### Data set on tin-doped crystals: distance to the site's neighbours, substitution energy and change in volume per atom

Calculated values of distance to the site's neighbours, substitution energy and change in volume per atom are given for 7 tin-doped crystals. All calculations were carried out in SevenNet 0.13.0 at the SevenNet-0 level.

| crystal | crystal structure | defect | mean distance to neighbours (Å) | substitution energy (eV) | change in volume (%) |
|---|---|---|---|---|---|
| Zr2AlN | P6_3/mmc | Sn-doped, cell of 32 atoms | 3.16 | -0.33 | 0.56 |
| Si7Ge | P3m1 | Sn-doped, cell of 32 atoms | 2.54 | 0.52 | 1.10 |
| Hf3Si2 | P4/mbm | Sn-doped, cell of 30 atoms | 2.87 | 1.39 | 1.94 |
| AlGa2As3 | I-4m2 | Sn-doped, −1.2% biaxial strain in the (001) plane, cell of 30 atoms | 2.63 | 0.82 | 1.02 |
| Tl | hcp | Sn-doped, −1% biaxial strain in the (0001) plane, cell of 36 atoms | 3.48 | -0.01 | -0.19 |
| Ge | P6_3/mmc | Sn-doped, cell of 32 atoms | 2.62 | 0.20 | 1.57 |
| Li3Al2 | R-3m | Sn-doped, +1% biaxial strain in the (0001) plane, cell of 35 atoms | 3.01 | -0.44 | 0.91 |

The changes in volume per atom range from -0.19 % for Sn-doped Tl to 1.94 % for Sn-doped Hf3Si2. When the crystals are compared in pairs, the one with the larger change in volume per atom usually has the smaller distance to the site's neighbours. A counterexample is Sn-doped Hf3Si2, whose change in volume per atom (1.94 %) is larger than that of Sn-doped Si7Ge (1.10 %) but whose distance to the site's neighbours (2.87 Å) is larger than the value for Sn-doped Si7Ge (2.54 Å).

All defects are taken as neutral. Their energies are given for exchange of atoms with the pure elements.